The following table gives volume per atom and formation energy for 9 crystals of four elements, as calculated by the unnamed code at the r2SCAN level. The mean atomic mass listed for each crystal follows directly from its formula.

| crystal | structure | volume per atom (Å³) | formation energy (eV/atom) | mean atomic mass (u) |
|---|---|---|---|---|
| LuYAl4C4 | P4/m | 15.01 | 0.0678 | 41.98 |
| Y3Mg3AgAu2 | Amm2 | 22.66 | -0.3540 | 93.49 |
| In3Cu2Au4Pd3 | P3m1 | 19.26 | -0.0275 | 131.56 |
| Lu2AlGaB8 | Amm2 | 9.94 | -0.4264 | 44.43 |
| CoNiCuGe2 | Pm | 12.69 | -0.1162 | 65.29 |
| Ti3Mo3SiGe2 | P-62m | 15.41 | -0.5491 | 67.20 |
| TaNbW2O8 | Pm | 11.38 | -2.3731 | 64.13 |
| BaHfV2O7 | Imma | 12.16 | -2.9310 | 48.15 |
| ZrHf2SiC4 | P3m1 | 14.62 | -0.3444 | 65.54 |

Among the crystals listed, volume per atom is largest for Y3Mg3AgAu2 and smallest for Lu2AlGaB8, with 22.66 Å³ and 9.94 Å³ respectively. A larger volume per atom mostly goes with a higher mean atomic mass. LuYAl4C4 and TaNbW2O8 do not follow this tendency. The volume per atom of LuYAl4C4 is larger (15.01 Å³ vs. 11.38 Å³), yet its mean atomic mass is lower than that of TaNbW2O8 (41.98 u vs. 64.13 u).